Here we have 9 films with (111) faces that contain silicon. Their mean nearest-neighbour distance and density of states near the Fermi level were computed with PBEsol, using VASP.

| crystal | film | mean nearest-neighbour distance (Å) | DOS within 0.2 eV of the Fermi level (states/eV per atom) |
|---|---|---|---|
| Al2Ir3Si4(111) | 10 Å, Al at the surface | 2.4116 | 0.42 |
| VNi2Si3(111) | 12 Å, V at the surface | 2.3000 | 0.64 |
| In4Au3Si2(111) | 11 Å, Si at the surface | 2.7877 | 0.33 |
| Co2CuSi3(111) | 12 Å, Cu at the surface | 2.2677 | 0.46 |
| Ti2Co3Si4(111) | 9 Å, Ti at the surface | 2.2917 | 0.86 |
| Ta2Co3Si4(111) | 9 Å, Ta at the surface | 2.3130 | 0.50 |
| Co3Cu2Si4(111) | 9 Å, Cu at the surface | 2.2504 | 0.36 |
| Ir3Si4Ge2(111) | 10 Å, Ge at the surface | 2.4382 | 0.50 |
| Ni2CuSi3(111) | 12 Å, Cu at the surface | 2.2551 | 0.34 |

Of all entries, Ti2Co3Si4(111) has the highest density of states near the Fermi level, at 0.86 states/eV per atom, and In4Au3Si2(111) the lowest, at 0.33 states/eV per atom. For these crystals, the density of states near the Fermi level does not follow the mean nearest-neighbour distance in any consistent way.

A mean density of states near the Fermi level of 0.39 states/eV per atom holds for the 3 crystals that contain copper, while the rest average 0.54 states/eV per atom. Although Ti2Co3Si4(111) and Ta2Co3Si4(111) share nearly the same mean nearest-neighbour distance, 2.2917 Å and 2.3130 Å, their densities of states near the Fermi level of 0.86 states/eV per atom and 0.50 states/eV per atom are clearly different.